# Calculated formation energy, effective electron mass and volume per atom for crystals of space group P-1

For 8 crystals of space group P-1, the formation energy, effective electron mass and volume per atom given below were obtained from PBEsol calculations performed in SIESTA 5.4.2.

| crystal | formation energy (eV/atom) | electron mass (mₑ) | volume per atom (Å³) |
|---|---|---|---|
| BeGaAgS3 | -0.59 | 0.2 | 19.47 |
| MgSn3O4 | -1.55 | 0.5 | 17.47 |
| MgMoH2O5 | -1.96 | 3.2 | 11.75 |
| MgWH2O5 | -2.03 | 2.9 | 11.87 |
| WMoO6 | -2.14 | 0.8 | 13.06 |
| HfSiSn2O8 | -2.30 | 0.3 | 10.33 |
| HfSiGeSnO8 | -2.32 | 0.3 | 10.61 |
| HfSi2SnO8 | -2.61 | 0.4 | 9.98 |

Among the entries, the largest volume per atom belongs to BeGaAgS3, at 19.47 Å³, and the smallest to HfSi2SnO8, at 9.98 Å³. The data show a tendency for the volume per atom to be larger in crystals whose formation energy is higher. MgMoH2O5 and WMoO6 run counter to this trend. The formation energy is -1.96 eV/atom for MgMoH2O5 and -2.14 eV/atom for WMoO6, whereas the volume per atom is 11.75 Å³ and 13.06 Å³, so that the volume per atom of MgMoH2O5 is smaller despite its higher formation energy. Averaged over the 3 crystals that contain silicon, the volume per atom is 10.31 Å³. For the remaining crystals, the mean is 14.72 Å³.

These calculations do not settle whether all the crystals considered can be made, and several exist only on paper.